The table that follows reports the bulk modulus and formation energy of 12 crystals that contain aluminium, each calculated with PET-OMat-S in UPET.

| crystal | structure | bulk modulus (GPa) | formation energy (eV/atom) |
|---|---|---|---|
| AlMoC2 | P-6m2 | 208.2 | 0.223 |
| Al4Sb3As | Pm-3m | 69.3 | 0.049 |
| MnAlInCo | Imma | 108.8 | -0.002 |
| AlGaBiP | Pmm2 | 52.6 | -0.118 |
| Al2Ga2Sb3As | Pm | 49.5 | -0.197 |
| CaEuAl8 | Cmmm | 56.6 | -0.247 |
| Al3InB2P6 | Cm | 92.3 | -0.292 |
| AlGa3SbP3 | Pmm2 | 66.0 | -0.359 |
| AlGa4As5 | R3m | 60.7 | -0.361 |
| Al4Ga4P3N5 | I-42m | 123.7 | -0.611 |
| Ba2AlSb | Amm2 | 27.9 | -0.611 |
| LaCeAl2Si2 | Imm2 | 76.5 | -0.618 |

The values of the bulk modulus span from 27.9 GPa, found for Ba2AlSb, to 208.2 GPa, found for AlMoC2. Sorting the crystals by bulk modulus brings no visible order to their formation energy. The mean bulk modulus is 53.2 GPa among the 4 crystals that contain antimony and 97.4 GPa among the rest.

Whether all of these crystals can be made is not something these calculations reveal, and some of them have so far existed only on paper.